The surface energy, minimum direct gap and ionisation energy of films with (11-20) faces

Using PBEsol calculations run in GPAW 26.7.0, the surface energy, minimum direct gap and ionisation energy were determined for 12 films with (11-20) faces. The results are shown below.

```
crystal            crystal structure    film  surface energy (J/m²)  minimum direct gap (eV)  ionisation energy (eV)
Y3Si2I(11-20)                  P-3m1   4.1 Å                  1.089                    0.480                   3.747
Mg3HgTe2S2(11-20)               P3m1  10.8 Å                  0.262                    1.571                   5.265
CdHgS2(11-20)                   P3m1   6.2 Å                  0.331                    1.681                   5.945
CuH(11-20)                  wurtzite   8.5 Å                  0.552                    0.918                   4.562
GaAlAs2(11-20)                  P3m1   8.0 Å                  0.667                    1.636                   5.383
TiSiC2(11-20)                    R3m   6.3 Å                  2.120                    0.880                   4.305
AlBN2(11-20)                     R3m   4.3 Å                  1.773                    0.997                   4.826
BaCaS2(11-20)                   R-3m   8.5 Å                  0.748                    2.220                   4.158
CdPbSeS(11-20)                   R3m   4.0 Å                  0.203                    2.146                   5.130
CsRbH2(11-20)                   R-3m   6.4 Å                  0.258                    1.962                   2.894
TiTl2F6(11-20)                 P-3m1   5.9 Å                  0.168                    3.960                   7.534
NaInSe2(11-20)                  R-3m   4.0 Å                  0.246                    2.256                   5.644
```

The minimum direct gap and the surface energy broadly move in opposite directions. Where the minimum direct gap is larger, the surface energy is usually lower. The trend does not hold for every pair. For BaCaS2(11-20) the minimum direct gap is 2.220 eV, larger than the 1.571 eV of Mg3HgTe2S2(11-20), but the surface energy of BaCaS2(11-20) is 0.748 J/m², which is higher than the 0.262 J/m² found for Mg3HgTe2S2(11-20). At 2.120 J/m², the surface energy of TiSiC2(11-20) is highest among these crystals, and at 0.168 J/m², that of TiTl2F6(11-20) is lowest.